The table lists the work function and surface energy of 12 films with (100) faces, calculated with r2SCAN in VASP 6.6.1.

| crystal | crystal structure | film | work function (eV) | surface energy (J/m²) |
|---|---|---|---|---|
| IrRu3(100) | Imm2 | 8.1 Å | 4.55 | 3.63 |
| Mo2SiC(100) | Pmn2_1 | 6.0 Å | 4.48 | 2.59 |
| ZrSiS(100) | P4/nmm | 5.3 Å | 4.45 | 1.88 |
| ThRu2Ge2(100) | I4/mmm | 4.2 Å | 4.41 | 1.78 |
| ThRhSi3(100) | I4mm | 4.2 Å | 4.39 | 1.36 |
| In3Ru(100) | P4_2/mnm | 17.5 Å | 4.05 | 1.52 |
| Zr2TaGe2(100) | P4/mbm | 10.4 Å | 3.79 | 2.45 |
| SrPd2Ge2(100) | I4/mmm | 6.6 Å | 3.65 | 0.98 |
| V2In(100) | I4/mmm | 4.7 Å | 3.63 | 2.03 |
| BaPtSi3(100) | I4mm | 6.6 Å | 3.63 | 0.89 |
| Lu2InPd2(100) | P4/mbm | 7.6 Å | 3.37 | 1.43 |
| CaN2(100) | I4/mmm | 8.9 Å | 2.51 | 0.74 |

A larger work function mostly goes with a higher surface energy in this table. The tendency does not hold for ThRhSi3(100) and V2In(100): ThRhSi3(100) has the larger work function, 4.39 eV against 3.63 eV, but a lower surface energy, 1.36 J/m² against 2.03 J/m².